### On the volume per atom, density and formation energy of crystals of three elements

Using MACE with MACE-MPA-0, we computed volume per atom, density and formation energy for 10 crystals of three elements. The values follow. Mean atomic masses come directly from the formulas, not from the calculations.

| crystal | volume per atom (Å³) | density (g/cm³) | mean atomic mass (u) | formation energy (eV/atom) |
|---|---|---|---|---|
| RbAuI3 (C2/m) | 44.162 | 4.987 | 132.6 | -0.835 |
| CuSiSb2 (P4/mmm) | 20.507 | 6.785 | 83.8 | 0.421 |
| CoCu2Mo (P4mm) | 12.728 | 9.197 | 70.5 | 0.136 |
| ZnNi2Ge (Heusler) | 12.360 | 8.578 | 63.8 | -0.228 |
| YTaO4 (P2/c) | 12.730 | 7.258 | 55.6 | -3.432 |
| DyNbO4 (P2/c) | 12.634 | 6.997 | 53.2 | -3.290 |
| Zr5TiO6 (P-6) | 12.620 | 6.579 | 50.0 | -2.480 |
| ZnSnO3 (Pnma) | 11.468 | 6.721 | 46.4 | -1.642 |
| ZrSi3O8 (C222) | 10.226 | 4.107 | 25.3 | -2.789 |
| Al7BN8 (Cm) | 9.994 | 3.237 | 19.5 | -1.319 |

- RbAuI3 shows the largest volume per atom here (44.162 Å³), while Al7BN8 shows the smallest (9.994 Å³).
- Where the mean atomic mass is higher, the volume per atom is usually larger too.
- Compared with DyNbO4, ZnNi2Ge has a higher mean atomic mass (63.8 u, 53.2 u) and still a smaller volume per atom (12.360 Å³, 12.634 Å³).